How crystals of space group P4/mmm compare: volume per atom, c-axis product of resistivity and mean free path and c-axis Drude plasma energy

Below are calculated volume per atom, c-axis product of resistivity and mean free path and c-axis Drude plasma energy for 9 crystals of space group P4/mmm. The calculations used PBEsol and ran in the unnamed code.

| crystal | volume per atom (Å³) | c-axis product of resistivity and mean free path (×10⁻¹⁶ Ω m²) | c-axis Drude plasma energy (eV) |
|---|---|---|---|
| Al2CuAg | 14.68 | 7.25 | 8.66 |
| In4AuPd | 22.30 | 11.24 | 7.22 |
| Ru4SiGe | 14.88 | 5.53 | 6.68 |
| TaAl2W | 15.72 | 9.17 | 6.32 |
| TaW | 16.55 | 9.32 | 6.17 |
| TiGa | 15.11 | 12.24 | 4.35 |
| Sc2GaCu | 17.45 | 11.32 | 4.31 |
| TiNbRu2 | 14.76 | 11.85 | 4.10 |
| TiMoGe4 | 15.19 | 21.45 | 3.41 |

At the top for volume per atom stands In4AuPd, with 22.30 Å³. At the bottom stands Al2CuAg, with 14.68 Å³. Knowing the c-axis product of resistivity and mean free path of a crystal in this table tells you little about its volume per atom. In4AuPd and Sc2GaCu have nearly the same c-axis product of resistivity and mean free path, 11.24 ×10⁻¹⁶ Ω m² and 11.32 ×10⁻¹⁶ Ω m². Their volume per atom differs clearly, though: 22.30 Å³ against 17.45 Å³.